# Formation energy, effective hole mass and density computed for crystals that contain lanthanum

This table contains calculated values of formation energy, effective hole mass and density for 11 crystals that contain lanthanum. The calculations used r2SCAN and were carried out in VASP.

```
crystal        structure  formation energy (eV/atom)  hole mass (mₑ)  density (g/cm³)
La2YTaO7            Cmmm                     -3.6389            2.04             6.76
La4TeSO4            Cmmm                     -3.3775            0.71             6.11
LaAl2BiO6       P4_2/mcm                     -2.9821            1.06             7.66
LaHO2             P2_1/m                     -2.8264            2.89             5.33
LaNbSn2O6            R-3                     -2.4442            0.69             6.13
La3Lu4ScS12           Pm                     -2.3680            0.58             5.43
LaCuSeO           P4/nmm                     -2.2622            0.68             6.82
LaLuSe3             C2/m                     -2.0976            0.41             6.42
La2Sc8AlInN12       C2/m                     -1.6989            0.51             5.21
Li3LaBiP            P3m1                     -0.9707            0.28             5.21
La2BeSb2Te         P-6m2                     -0.8284            0.47             4.67
```

Effective hole mass ranges from 0.28 mₑ for Li3LaBiP to 2.89 mₑ for LaHO2. In general, where the effective hole mass is larger, the formation energy is lower. LaHO2 and La4TeSO4 deviate from this tendency. LaHO2 has the larger effective hole mass of the two (2.89 mₑ against 0.71 mₑ), yet its formation energy is higher than that of La4TeSO4 (-2.8264 eV/atom against -3.3775 eV/atom). Mean effective hole mass: 1.34 mₑ for the 6 crystals that contain oxygen, 0.45 mₑ for the remaining crystals.